For 13 point defects in crystals that contain phosphorus, we worked out the distance to the site's neighbours and maximum gap near the Fermi level. The method was r2SCAN, and the program was VASP. The table shows the values.

```
crystal	crystal structure	defect	mean distance to neighbours (Å)	max. gap near the Fermi level (eV)
Al2PN	Cm	C-doped, cell of 36 atoms	2.041	2.585
ZnGaPS	R3m	N-doped, cell of 28 atoms	1.967	2.117
Al4AsP3	Pm	Se-doped, cell of 32 atoms	2.543	2.016
Na3AlP2	Ibam	25% Te	2.837	1.866
AlGa2In2P5	Cm	Mg-doped, cell of 30 atoms	2.501	1.814
AlGa4InP6	R3	Cd-doped, cell of 24 atoms	2.520	1.470
B6P5N	Cm	Hg-doped, cell of 48 atoms	2.198	1.268
K4ZnAsP	R3m	Cs-doped, cell of 28 atoms	3.784	1.168
Ga2AsP	Cm	25% S	2.455	1.067
B3AsP2	Pmm2	Si-doped, cell of 24 atoms	2.210	1.033
Al2In2AsP3	Pm	Si-doped, cell of 32 atoms	2.483	1.007
Al2BP3	P3m1	16.7% Se	2.473	0.561
In2AsP	P3m1	Fe-doped, cell of 36 atoms	2.411	0.215
```

The distance to the site's neighbours is largest for Cs-doped K4ZnAsP, at 3.784 Å. It is smallest for N-doped ZnGaPS, at 1.967 Å. The distance to the site's neighbours does not tell us much about the maximum gap near the Fermi level in this table. There is no clear pattern. Compare Mg-doped AlGa2In2P5 and Al2BP3 with 16.7% Se. Their distance to the site's neighbours is nearly equal, at 2.501 Å and 2.473 Å. Their maximum gap near the Fermi level differs clearly, at 1.814 eV and 0.561 eV.